**Crystals that contain bismuth: effective hole mass and band gap**

Listed below are 6 crystals that contain bismuth with their effective hole mass and band gap. The values were calculated in VASP 6.6.1 at the LAK level. Before these calculations, all structures had been relaxed with PBE+D3(BJ). The column of mean atomic mass was derived from the formulas alone.

| crystal | hole mass (mₑ) | mean atomic mass (u) | band gap (eV) |
|---|---|---|---|
| Bi4S4BrCl3 (Pm) | 0.76 | 96 | 2.41 |
| Sc2BiSbTe2Se4 (Cm) | 0.21 | 99 | 0.72 |
| Bi4S4Br3Cl (Pm) | 0.86 | 103 | 2.48 |
| Bi2S2BrCl (Pmn2_1) | 0.79 | 100 | 2.47 |
| BiSb3S6 (R3m) | 0.28 | 77 | 0.70 |
| BiSbTeSe2 (R3m) | 0.13 | 123 | 0.67 |

Crystals with a larger effective hole mass mostly had a larger band gap as well. BiSb3S6 and Sc2BiSbTe2Se4 went against this. With an effective hole mass of 0.28 mₑ, BiSb3S6 exceeded Sc2BiSbTe2Se4, at 0.21 mₑ, yet the band gap of BiSb3S6 was 0.70 eV and thus smaller than the 0.72 eV of Sc2BiSbTe2Se4. The 3 crystals that contain chlorine had a mean effective hole mass of 0.80 mₑ, the others one of 0.21 mₑ.